# Overview of densities of states near the Fermi level in crystals that contain mercury

For 9 crystals that contain mercury, the table gives the densities of states near the Fermi level calculated with PBE in ABINIT. The crystal structures had been relaxed with PBEsol before these calculations. The column for mean atomic mass is derived from the formula alone.

```
crystal            structure  DOS within 0.2 eV of the Fermi level (states/eV per atom)  mean atomic mass (u)
Sr2InTlHg4              R-3m                                                       0.48                   162
RbHgH3      cubic perovskite                                                       0.13                    58
GaHg2BC2               P-6m2                                                       0.43                    84
BaHgAs              P6_3/mmc                                                       0.54                   138
ZrHgH6                  R-3m                                                       0.20                    37
AuHgH3      cubic perovskite                                                       0.40                    80
NaHgH3      cubic perovskite                                                       0.11                    45
Hg2SeS                P4/mmm                                                       0.45                   128
AgHgH3      cubic perovskite                                                       0.19                    62
```

Mean atomic mass and density of states near the Fermi level tend to rise together here: a higher density of states near the Fermi level mostly comes with a higher mean atomic mass. ZrHgH6 and RbHgH3 go against this tendency. The density of states near the Fermi level of ZrHgH6 is higher (0.20 states/eV per atom against 0.13 states/eV per atom), but its mean atomic mass is lower (37 u against 58 u). Density of states near the Fermi level averages 0.21 states/eV per atom among the 5 crystals that contain hydrogen and 0.47 states/eV per atom among the others. Of all entries, BaHgAs has the highest density of states near the Fermi level, at 0.54 states/eV per atom, and NaHgH3 the lowest, at 0.11 states/eV per atom.